With VASP, the formation energy, band gap and density were computed at the r2SCAN level for 14 crystals of space group Cm, which are collected in the following table. Unlike the other columns, the mean atomic mass is determined by the composition alone and does not come from the calculations.

```
crystal        mean atomic mass (u)  formation energy (eV/atom)  band gap (eV)  density (g/cm³)
Pb6Te2Se3S                   147.28                     −0.5577           0.71             7.60
Ir3TeSe5                     122.12                     −0.3940           0.00             9.91
Ta3W3C5                      104.95                     −0.2933           0.00            15.29
Zr3Hf4TiO4                    91.62                     −1.9218           0.00            10.04
TiWN                          81.90                     −0.9478           0.00            11.26
Cu2HgGeTeS3                   78.01                     −0.2976           0.20             5.91
Ga5InAs5P                     72.42                     −0.4398           0.87             5.18
Zn2CdHgS4                     71.50                     −0.7005           1.29             5.27
Ga3As2P                       65.00                     −0.4727           1.33             4.94
Al3Ga3SbAs3P2                 58.22                     −0.4821           1.07             4.22
La3ScO6                       55.77                     −3.7161           4.07             5.80
Si8Ge3C5                      31.41                      0.1943           0.00             3.81
AlB3As2N2                     29.66                     −0.2640           0.37             4.49
Al2SiGeO7                     24.24                     −2.8174           4.52             3.86
```

For most crystals in the table, a higher density is accompanied by a higher mean atomic mass. One deviation is found for TiWN and Pb6Te2Se3S. The density is 11.26 g/cm³ for TiWN and 7.60 g/cm³ for Pb6Te2Se3S, while the mean atomic mass is 81.90 u and 147.28 u, so the mean atomic mass of TiWN is lower despite its higher density. For Pb6Te2Se3S, the mean atomic mass is higher than for TiWN, yet the density is lower. This follows from the larger volume per atom of Pb6Te2Se3S, 32.2 Å³ compared with 12.1 Å³. Likewise, a higher density is obtained for La3ScO6 than for Ga5InAs5P (5.80 g/cm³ against 5.18 g/cm³), while the mean atomic mass of La3ScO6, at 55.77 u, is lower than the 72.42 u computed for Ga5InAs5P. That Ga5InAs5P is less dense than La3ScO6 while having heavier atoms is accounted for by the room each atom occupies, 23.2 Å³ compared with 16.0 Å³.

These calculations give no indication of whether every crystal listed can be made. Some of the crystals exist only on paper.